Table of formation energy, density and mean nearest-neighbour distance for crystals that contain tellurium

For 10 crystals that contain tellurium, the formation energy, density and mean nearest-neighbour distance were calculated with PBEsol, using the unnamed code, and are collected in the following table.

| crystal | formation energy (eV/atom) | density (g/cm³) | mean nearest-neighbour distance (Å) |
|---|---|---|---|
| Sr2NiTeO6 (I4/m) | -1.90 | 6.2 | 2.074 |
| W3TeO12 (Pmm2) | -1.84 | 6.6 | 1.848 |
| Cs2PbTe3 (Cmcm) | -0.66 | 5.3 | 3.214 |
| Mg3Be2CdTe6 (Cm) | -0.55 | 4.6 | 2.579 |
| Sn2Pb3Te4Se (I4mm) | -0.36 | 7.6 | 3.107 |
| HgSn2Pb3Te6 (C2/m) | -0.28 | 8.0 | 3.118 |
| GeSn4Te5 (R-3m) | -0.25 | 6.6 | 3.092 |
| CrWMoTeSe12 (P4) | -0.02 | 4.9 | 2.322 |
| GaAg2BTe4 (I-4) | -0.01 | 6.3 | 2.441 |
| CsTe2S6 (R-3m) | 0.00 | 3.6 | 2.658 |

The mean nearest-neighbour distance ranges from 1.848 Å for W3TeO12 to 3.214 Å for Cs2PbTe3. In this table, the mean nearest-neighbour distance does not follow the density in any clear way.